Change in volume per atom, substitution energy and distance to the site's neighbours of point defects in crystals that contain palladium

Using VASP at the PBEsol level, we obtained the change in volume per atom, substitution energy and distance to the site's neighbours of 10 point defects in crystals that contain palladium, as listed below.

| crystal | crystal structure | defect | change in volume (%) | substitution energy (eV) | mean distance to neighbours (Å) |
|---|---|---|---|---|---|
| CoNiPdSi6 | P3m1 | Ru-doped, cell of 36 atoms | 1.212 | -0.1 | 2.412 |
| PdTeSe | P3m1 | C-doped, cell of 27 atoms | -1.179 | 4.6 | 2.049 |
| PdIrGe | P4/nmm | Si-doped, cell of 24 atoms | -0.402 | -0.9 | 2.401 |
| LiAl2AgPd4 | R-3m | Ni-doped, cell of 32 atoms | -1.502 | -0.1 | 2.771 |
| PdTe2 | Pa-3 | Pt-doped, cell of 24 atoms | 0.104 | 0.1 | 2.702 |
| AuPd | R-3m | Ga-doped, cell of 32 atoms | -0.606 | -1.4 | 2.773 |
| Ti5Pd3Si8 | Pm | Ni-doped, cell of 32 atoms | -0.951 | 0.2 | 2.491 |
| Sr2PdO3 | Immm | N-doped, cell of 30 atoms | 0.686 | 4.4 | 1.921 |
| TiPd2 | I4/mmm | Hf-doped, cell of 27 atoms | 1.194 | -0.5 | 2.894 |
| Pd | fcc | Cd-doped, cell of 27 atoms | 0.958 | -1.1 | 2.759 |

Crystals with a higher substitution energy tend to have a smaller distance to the site's neighbours. One departure from this trend involves Pt-doped PdTe2 and Si-doped PdIrGe: although the substitution energy of Pt-doped PdTe2 is higher (0.1 eV versus -0.9 eV), its distance to the site's neighbours, 2.702 Å, is larger than that of Si-doped PdIrGe, 2.401 Å. Of all entries, Hf-doped TiPd2 has the largest distance to the site's neighbours (2.894 Å) and N-doped Sr2PdO3 the smallest (1.921 Å). Defect energies are reported for neutral defects, with atoms exchanged with the pure elements.